### Computed formation energy and density of states near the Fermi level for crystals of two elements

We calculated the formation energy and density of states near the Fermi level of 15 crystals of two elements with LDA, using GPAW 26.7.0. The results are given in the table. Unlike the other columns, the mean atomic mass comes from the formula, not from the calculations.

```
crystal              formation energy (eV/atom)  DOS within 0.2 eV of the Fermi level (states/eV per atom)  mean atomic mass (u)
CaLi2 (cubic Laves)                      -0.014                                                        0.9                 17.99
ScAl2 (P6/mmm)                           -0.496                                                        0.4                 32.97
Al7Ag (Fm-3m)                            -0.011                                                        0.3                 37.09
NbC (WC type)                            -0.225                                                        0.8                 52.46
SiGe2 (I4/mmm)                            0.370                                                        0.5                 57.78
ZnCo (CsCl type)                         -0.031                                                        1.4                 62.16
NiSe (NiAs type)                         -0.303                                                        0.6                 68.83
AuO2 (I4_1/amd)                           0.134                                                        0.4                 76.32
Ge3Sn (P3m1)                              0.050                                                        0.2                 84.15
NiRu7 (P4/mmm)                            0.518                                                        1.9                 95.77
HfRh3 (Cu3Au type)                       -0.753                                                        0.9                121.81
ZnAu (R-3m)                              -0.147                                                        0.3                131.18
Hf2Ga (I4/mcm)                           -0.426                                                        0.9                142.23
VIr3 (Cu3Au type)                        -0.483                                                        0.6                156.90
TaHg3 (Cu3Au type)                        0.237                                                        0.3                195.68
```

The density of states near the Fermi level shows no clear trend with the formation energy.